### Calculated net spin moment per atom and band gap of crystals of four elements

The table gives the net spin moment per atom and band gap calculated for 9 crystals of four elements. The calculations were performed with VASP at the PBE+U level. Prior to these calculations, all structures were relaxed at the PBEsol level.

```
crystal             net moment per atom (μB)  band gap (eV)
MnZnCdS3 (Imm2)                          0.0          2.164
Zr2HfTiS8 (Pmm2)                         0.0          0.000
HfTi2NbO8 (Cmm2)                         0.1          0.000
La2TiBiO6 (R3)                           0.1          0.623
TiNbV2O8 (Pmmm)                          0.2          0.000
MgSc4MnSe8 (F-43m)                       0.4          0.752
AlFeBi2O6 (R3)                           0.5          2.150
Gd2GaAu2Sb (P-6m2)                       2.4          0.000
Gd2GaAu2Bi (P-6m2)                       2.5          0.000
```

When the band gap is compared with the net spin moment per atom, no clear pattern emerges. Averaged over the 4 crystals that contain titanium, the net spin moment per atom is 0.1 μB. For the rest of the table, the average is 1.2 μB.